## Surface energy, ionisation energy, band gap and electron affinity of films that contain oxygen

For 14 films that contain oxygen, the table reports surface energy, ionisation energy, band gap and electron affinity as obtained from calculations with PBEsol. These calculations were carried out in the unnamed code.

| crystal | crystal structure | film | surface energy (J/m²) | ionisation energy (eV) | band gap (eV) | electron affinity (eV) |
|---|---|---|---|---|---|---|
| Ba2ZrO4(100) | I4/mmm | 6.3 Å | 1.0 | 3.69 | 2.410 | 1.28 |
| SrCaO4(100) | I422 | 7.3 Å | 1.0 | 3.66 | 2.369 | 1.29 |
| K2O(110) | antifluorite | 9.0 Å | 0.3 | 2.47 | 1.166 | 1.31 |
| SrO2(100) | Cmcm | 12.9 Å | 0.4 | 4.06 | 2.484 | 1.57 |
| Cs2CuAuO2(010) | C2/m | 8.7 Å | 0.2 | 2.54 | 0.854 | 1.69 |
| SrSO3(010) | P2_1/m | 7.9 Å | 0.6 | 5.75 | 3.973 | 1.77 |
| Sr3SiO(001) | Pnma | 7.0 Å | 0.6 | 1.98 | 0.175 | 1.80 |
| MgZnO2(110) | P4/mmm | 12.7 Å | 0.9 | 4.56 | 1.322 | 3.23 |
| Ca2PtO4(100) | Pbam | 8.6 Å | 1.9 | 4.12 | 0.332 | 3.79 |
| AlWO4(110) | C2/m | 4.8 Å | 1.4 | 5.03 | 1.015 | 4.01 |
| NbBiO4(110) | Cmc2_1 | 7.6 Å | 0.5 | 6.71 | 2.409 | 4.30 |
| TiO2(101) | P4_2/mnm | 9.9 Å | 1.1 | 6.75 | 2.144 | 4.60 |
| Li2NbBiO6(11-20) | R-3 | 5.2 Å | 0.9 | 6.76 | 1.246 | 5.51 |
| CoAs2O6(10-11) | P-31m | 12.1 Å | 0.9 | 6.05 | 0.302 | 5.75 |

- The electron affinity ranges from 1.28 eV for Ba2ZrO4(100) to 5.75 eV for CoAs2O6(10-11).
- The data show a tendency for the ionisation energy and the electron affinity to move together. A crystal with a higher ionisation energy mostly has a larger electron affinity.
- A counterexample is found in Ba2ZrO4(100) and Sr3SiO(001). With 3.69 eV against 1.98 eV, Ba2ZrO4(100) has the higher ionisation energy. With 1.28 eV against 1.80 eV, its electron affinity is still smaller than that of Sr3SiO(001).